Shear modulus, lattice thermal conductivity at 300 K and longitudinal speed of sound across crystals that contain aluminium

Here we report the shear modulus, lattice thermal conductivity at 300 K and longitudinal speed of sound for 8 crystals that contain aluminium, all calculated with PBEsol using VASP.

| crystal | shear modulus (GPa) | lattice thermal conductivity at 300 K (W/(m K)) | longitudinal speed of sound (km/s) |
|---|---|---|---|
| AlBO3 (R-3c) | 143.2 | 41.9 | 10.662 |
| Al2O3 (C2/m) | 102.6 | 35.9 | 9.591 |
| YScAl2N4 (R-3m) | 128.3 | 9.2 | 8.936 |
| Al3BP4 (P-43m) | 57.9 | 65.1 | 8.446 |
| Sc2AlInN4 (C2/m) | 129.0 | 8.4 | 8.316 |
| AlGaBAs3 (P3m1) | 50.1 | 25.2 | 5.654 |
| Al2InBiP2 (Cm) | 32.3 | 11.6 | 4.700 |
| Al3GaInSb5 (R3m) | 27.2 | 12.9 | 4.258 |

The table's highest longitudinal speed of sound belongs to AlBO3 (10.662 km/s), its lowest to Al3GaInSb5 (4.258 km/s). As a rule, though not without exceptions, the shear modulus is higher where the longitudinal speed of sound is higher. The tendency does not hold for Al2O3 and Sc2AlInN4. Although Al2O3 has a higher longitudinal speed of sound (9.591 km/s, against 8.316 km/s for Sc2AlInN4), its shear modulus of 102.6 GPa is lower than the 129.0 GPa of Sc2AlInN4. The mean longitudinal speed of sound is 5.758 km/s among the 3 crystals that contain indium and 8.658 km/s among the others. With longitudinal speeds of sound of 8.446 km/s and 8.316 km/s, Al3BP4 and Sc2AlInN4 are almost alike in this respect. Their shear moduli, 57.9 GPa and 129.0 GPa, are not.